Computed volume per atom, band gap and density for crystals of space group C2

The entries in the table are the volume per atom, band gap and density of 6 crystals of space group C2, computed with PBE in CP2K. Calculations of this kind cannot tell us whether all of these crystals can actually be made, and some of them exist only on paper.

| crystal | volume per atom (Å³) | band gap (eV) | density (g/cm³) |
|---|---|---|---|
| Ti2VCN2 | 9.511 | 0.000 | 5.433 |
| Cu3Pt7 | 14.840 | 0.000 | 17.413 |
| ZrRuSi2Ge2 | 15.800 | 0.000 | 6.896 |
| Si11Ge | 20.649 | 0.642 | 2.557 |
| Ti3GeO8 | 22.608 | 3.483 | 2.107 |
| ZnCdHg4Te6 | 33.004 | 0.622 | 7.319 |

The highest density in the table belongs to Cu3Pt7 (17.413 g/cm³), the lowest to Ti3GeO8 (2.107 g/cm³). On the whole, the density is lower where the band gap is larger. ZnCdHg4Te6 and Ti2VCN2 go against this trend. ZnCdHg4Te6 has the larger band gap of the two (0.622 eV against 0.000 eV), yet its density, 7.319 g/cm³, is higher than that of Ti2VCN2, 5.433 g/cm³. The mean density is 3.853 g/cm³ for the 3 crystals that contain germanium and 10.055 g/cm³ for all other crystals in the table.